## Notes on band gap, shear modulus and volume per atom of crystals that contain indium

Below are the band gap, shear modulus and volume per atom for 16 crystals that contain indium. All values are my own calculations, done with r2SCAN in the unnamed code.

| crystal | structure | band gap (eV) | shear modulus (GPa) | volume per atom (Å³) |
|---|---|---|---|---|
| InAlN2 | R-3m | 2.49 | 140 | 10.4 |
| ZnAlInO4 | Imma | 2.80 | 83 | 11.1 |
| Li2LuInO4 | I-4m2 | 3.17 | 39 | 11.3 |
| Sc5InN6 | P2/m | 0.91 | 149 | 11.6 |
| LuGa2InO6 | P-3m1 | 2.41 | 83 | 11.7 |
| InN | NiAs type | 0.00 | 48 | 13.0 |
| Al2GaIn3N6 | P31m | 1.18 | 79 | 13.1 |
| BaInBO3F2 | P-62c | 4.41 | 33 | 13.3 |
| Ba2InOsO6 | Fm-3m | 1.03 | 87 | 14.0 |
| Ca2In2O5 | Pmm2 | 1.76 | 34 | 15.5 |
| InPd3 | Cu3Au type | 0.00 | 42 | 16.0 |
| InPt3 | Cu3Au type | 0.00 | 71 | 16.2 |
| Li2In | Cmcm | 0.00 | 21 | 18.6 |
| AlInP2 | I-42d | 2.00 | 42 | 22.9 |
| AlGa2In3As6 | P31m | 0.45 | 35 | 25.6 |
| LiIn2BiSe2 | I-4m2 | 0.00 | 15 | 30.1 |

Sc5InN6 has the highest shear modulus in the table, 149 GPa, and LiIn2BiSe2 has the lowest shear modulus, 15 GPa. As a rule in this table, a higher shear modulus goes together with a smaller volume per atom. Ba2InOsO6 and Li2LuInO4 go against this. Ba2InOsO6 has the higher shear modulus of the two, 87 GPa compared with 39 GPa, but its volume per atom, 14.0 Å³, is larger than the 11.3 Å³ of Li2LuInO4. I split the table: the 4 crystals that contain nitrogen average 104 GPa in shear modulus, the remaining ones 49 GPa.